### Computed lattice parameter a, formation energy and density of states near the Fermi level for a set of crystals of space group I4mm that contain molybdenum

We calculate the lattice parameter a, formation energy and density of states near the Fermi level of 6 crystals of space group I4mm that contain molybdenum with LAK, using VASP, and collect the results in the table below. The formula alone fixes the mean atomic mass, so this column does not come from the calculations.

| crystal | mean atomic mass (u) | a (Å) | formation energy (eV/atom) | DOS within 0.2 eV of the Fermi level (states/eV per atom) |
|---|---|---|---|---|
| TiCu2AgMo | 75.76 | 2.76 | 0.25 | 0.9 |
| MnAlMo | 59.29 | 2.99 | 0.09 | 0.5 |
| CrAlMo | 58.31 | 3.11 | 0.05 | 0.8 |
| AlWMo | 102.26 | 3.27 | −0.09 | 0.7 |
| VAlMo | 57.96 | 3.24 | −0.27 | 0.5 |
| Ti3NbMoN5 | 40.25 | 3.06 | −1.33 | 0.5 |

Of all entries, TiCu2AgMo shows the highest formation energy (0.25 eV/atom) and Ti3NbMoN5 the lowest (−1.33 eV/atom). In general, a higher mean atomic mass goes with a higher formation energy in this table. Compare AlWMo and MnAlMo: the mean atomic mass is 102.26 u for AlWMo and 59.29 u for MnAlMo, while the formation energy is −0.09 eV/atom and 0.09 eV/atom. So AlWMo has the higher mean atomic mass but a lower formation energy.